Each row of the table is one of 9 crystals of space group R3m that contain nitrogen, and the columns give its maximum zone-centre phonon frequency without LO shift and Debye temperature. The numbers were calculated in UPET 0.3.1 with PET-OMAD-S.

| crystal | max. phonon at Γ, no LO shift (cm⁻¹) | elastic Debye temperature (K) |
|---|---|---|
| LiCSN | 2178.5 | 288.0 |
| InBPN | 922.9 | 490.4 |
| InBAsN | 950.4 | 430.2 |
| InBSbN | 897.2 | 335.9 |
| Hf6NbC4N3 | 680.3 | 517.5 |
| YScN2 | 587.5 | 393.9 |
| Ti5V2C2N5 | 700.8 | 860.2 |
| Zr2Hf2Ti3N7 | 573.4 | 614.0 |
| Al2In3As4N | 503.9 | 280.2 |

Sorting by Debye temperature does not put the crystals in any recognisable order of maximum zone-centre phonon frequency without LO shift. Of the crystals listed, LiCSN has the highest maximum zone-centre phonon frequency without LO shift (2178.5 cm⁻¹) and Al2In3As4N the lowest (503.9 cm⁻¹). Take the series InBPN 922.9 cm⁻¹, InBAsN 950.4 cm⁻¹, InBSbN 897.2 cm⁻¹. One element moves down its group at each step, yet the maximum zone-centre phonon frequency without LO shift does not change in one direction throughout.